# Table of basal-plane lattice thermal conductivity at 300 K and Debye temperature for crystals of space group P-4m2

For 10 crystals of space group P-4m2, the basal-plane lattice thermal conductivity at 300 K and Debye temperature were calculated with PET-MAD-S 1.6 using UPET 0.3.1, and the results are given below.

```json
[
  {"crystal": "TiSiC2", "basal-plane lattice thermal conductivity at 300 K (W/(m K))": 151, "elastic Debye temperature (K)": 704.72},
  {"crystal": "TiSnC2", "basal-plane lattice thermal conductivity at 300 K (W/(m K))": 81, "elastic Debye temperature (K)": 453.38},
  {"crystal": "GaAlP2", "basal-plane lattice thermal conductivity at 300 K (W/(m K))": 54, "elastic Debye temperature (K)": 467.33},
  {"crystal": "AlInP2", "basal-plane lattice thermal conductivity at 300 K (W/(m K))": 38, "elastic Debye temperature (K)": 369.50},
  {"crystal": "YGaN2", "basal-plane lattice thermal conductivity at 300 K (W/(m K))": 35, "elastic Debye temperature (K)": 389.09},
  {"crystal": "AlInAs2", "basal-plane lattice thermal conductivity at 300 K (W/(m K))": 28, "elastic Debye temperature (K)": 289.72},
  {"crystal": "MgZnSe2", "basal-plane lattice thermal conductivity at 300 K (W/(m K))": 18, "elastic Debye temperature (K)": 266.45},
  {"crystal": "CdZnS2", "basal-plane lattice thermal conductivity at 300 K (W/(m K))": 14, "elastic Debye temperature (K)": 267.59},
  {"crystal": "MgCdSe2", "basal-plane lattice thermal conductivity at 300 K (W/(m K))": 9, "elastic Debye temperature (K)": 217.07},
  {"crystal": "MgHgSe2", "basal-plane lattice thermal conductivity at 300 K (W/(m K))": 2, "elastic Debye temperature (K)": 182.50}
]
```

The basal-plane lattice thermal conductivity at 300 K ranges from 2 W/(m K) for MgHgSe2 to 151 W/(m K) for TiSiC2. In this table, Debye temperature and basal-plane lattice thermal conductivity at 300 K tend to rise together. Compare GaAlP2 and TiSnC2: the Debye temperature is 467.33 K for GaAlP2 and 453.38 K for TiSnC2, yet the basal-plane lattice thermal conductivity at 300 K of GaAlP2, 54 W/(m K), is lower than that of TiSnC2, 81 W/(m K).